## Point defects in crystals that contain silicon: maximum atomic spin moment and distance to the site's neighbours

The following table gives the calculated maximum atomic spin moment and distance to the site's neighbours for each of 10 point defects in crystals that contain silicon. All values were obtained with r2SCAN in the unnamed code.

| crystal | crystal structure | defect | max. spin moment of an atom (μB) | mean distance to neighbours (Å) |
|---|---|---|---|---|
| SiO2 | I-42d | 25% Bi | 0.3 | 2.115 |
| Ni2SiO4 | spinel | Cu-doped, cell of 28 atoms | 1.7 | 2.082 |
| CdSiP2 | I-42d | V-doped, cell of 40 atoms | 2.3 | 2.447 |
| Co2Si | Pnma | Fe-doped, cell of 24 atoms | 2.4 | 2.524 |
| ZrSiO4 | I4_1/amd | Ta-doped, cell of 48 atoms | 0.6 | 2.170 |
| Ti3MoSi4 | Pmmm | Fe-doped, −1.5% biaxial strain in the (010) plane, cell of 32 atoms | 2.4 | 2.689 |
| Si2GeO6 | C2 | Al-doped, cell of 36 atoms | 0.2 | 1.736 |
| SnSiO4 | Cmmm | 12.5% N | 0.7 | 2.063 |
| SiC | zinc blende | 6.25% V | 0.8 | 1.967 |
| SrSiO3 | C2/c | Sb-doped, cell of 30 atoms | 0.3 | 1.961 |

In most cases, the crystals whose distance to the site's neighbours is larger are also those whose maximum atomic spin moment is larger. Consider, as a counterexample, SiO2 with 25% Bi and SiC with 6.25% V. The distance to the site's neighbours is 2.115 Å for SiO2 with 25% Bi and 1.967 Å for SiC with 6.25% V, whereas the maximum atomic spin moment is 0.3 μB and 0.8 μB, so the maximum atomic spin moment of SiO2 with 25% Bi is smaller despite its larger distance to the site's neighbours. Grouping the table, we obtain a mean distance to the site's neighbours of 2.021 Å for the 6 crystals that contain oxygen and of 2.407 Å for all others. The distance to the site's neighbours hardly distinguishes SiO2 with 25% Bi (2.115 Å) from Cu-doped Ni2SiO4 (2.082 Å). The maximum atomic spin moment, however, does: 0.3 μB for SiO2 with 25% Bi, 1.7 μB for Cu-doped Ni2SiO4.